## Worked example: the shear modulus and formation energy of crystals that contain sulfur

The following table gives calculated values for the shear modulus and formation energy of 13 crystals that contain sulfur. The calculations were carried out in UPET 0.3.1 with PET-MAD-S 1.6.

| crystal | structure | shear modulus (GPa) | formation energy (eV/atom) |
|---|---|---|---|
| Ge2SnTe2S | Cm | 17.97 | -0.15 |
| Cu4TeSeS2 | P3m1 | 15.49 | -0.21 |
| Hg4Se3S | P3m1 | 14.47 | -0.24 |
| Cu4BiP3S4 | Pm | 28.33 | -0.25 |
| Sn6Te2SeS3 | C2/m | 20.78 | -0.35 |
| Sn4Se5S3 | Cm | 24.50 | -0.45 |
| Zn2CdHg3S6 | P3m1 | 17.97 | -0.56 |
| NbRe3Te4S4 | R3m | 25.77 | -0.59 |
| Zn6Te3SeS2 | P31m | 26.78 | -0.72 |
| GaInCdS4 | Ama2 | 18.17 | -0.83 |
| Zn2AlAgS4 | I-42m | 25.72 | -0.97 |
| Lu4Se3S | Pm-3m | 37.47 | -1.89 |
| NaLuSeS | I4_1md | 39.18 | -1.97 |

- There is a general tendency for the formation energy to be lower where the shear modulus is higher.
- Not every crystal fits this picture. For Cu4BiP3S4 the shear modulus is 28.33 GPa, which is higher than the 18.17 GPa of GaInCdS4, but for GaInCdS4 the formation energy is -0.83 eV/atom, and that of Cu4BiP3S4, -0.25 eV/atom, is higher.
- Among these crystals, the shear modulus is highest for NaLuSeS and lowest for Hg4Se3S, with values of 39.18 GPa and 14.47 GPa respectively.

It should be kept in mind that such calculations cannot show whether every one of these crystals can be made, and some of them exist only on paper.